Crystals of space group P6_3/mmc that contain tin: volume per atom, maximum atomic spin moment and formation energy

Listed: 9 crystals of space group P6_3/mmc that contain tin, with their volume per atom, maximum atomic spin moment and formation energy from PBE calculations in VASP. The mean atomic mass is not a calculated result. It follows from the formula.

| crystal | volume per atom (Å³) | mean atomic mass (u) | max. spin moment of an atom (μB) | formation energy (eV/atom) |
|---|---|---|---|---|
| PrAuSn | 26.1 | 152.20 | 2.07 | -0.814 |
| Ti3V3Sn5 | 18.8 | 80.91 | 1.36 | -0.124 |
| LaMnNi4Sn | 15.5 | 78.19 | 3.19 | -0.244 |
| Na2NiSn3 | 24.6 | 76.80 | 0.00 | -0.148 |
| Ni6Sn4C | 14.9 | 76.27 | 0.00 | -0.127 |
| Al4Fe3Sn6 | 18.8 | 75.98 | 1.26 | 0.098 |
| Mn6Sn4C | 15.7 | 74.23 | 2.10 | -0.024 |
| SrCo3Ni2Sn | 15.2 | 71.50 | 1.41 | -0.001 |
| Mn3Sn | 13.9 | 70.88 | 1.74 | 0.115 |

Though PrAuSn and Mn6Sn4C differ little in maximum atomic spin moment (2.07 μB against 2.10 μB), their formation energies differ clearly (-0.814 eV/atom against -0.024 eV/atom). The formation energy does not follow the maximum atomic spin moment in any clear way. Average maximum atomic spin moment of the 3 crystals that contain manganese: 2.34 μB. Of the others: 1.02 μB.